Computed density, electronic permittivity, maximum zone-centre phonon frequency without LO shift and mean nearest-neighbour distance of crystals of three elements

This entry collects the density, electronic permittivity, maximum zone-centre phonon frequency without LO shift and mean nearest-neighbour distance of 6 crystals of three elements. All values come from PBE calculations run in Quantum ESPRESSO.

```
crystal             density (g/cm³)  electronic relative permittivity  max. phonon at Γ, no LO shift (cm⁻¹)  mean nearest-neighbour distance (Å)
Ba3CdF8 (Pm-3m)                 5.0                               2.5                                325.81                                2.535
CsCdBr3 (P6_3/mmc)              4.3                               3.3                                167.59                                3.043
SrSb2O6 (P-31m)                 5.2                               3.5                                620.45                                2.089
MgSiN2 (P3m1)                   3.0                               4.8                               1023.65                                1.794
La2Se2S (P-6m2)                 4.4                               5.9                                305.09                                2.926
Al3GaS6 (R3)                    3.2                               8.1                                385.17                                2.396
```

Here the mean nearest-neighbour distance and the maximum zone-centre phonon frequency without LO shift give exactly reversed orderings, with no crystal out of place. No crystal here exceeds CsCdBr3 in mean nearest-neighbour distance, and none falls below MgSiN2, whose value of 1.794 Å compares with 3.043 Å for CsCdBr3.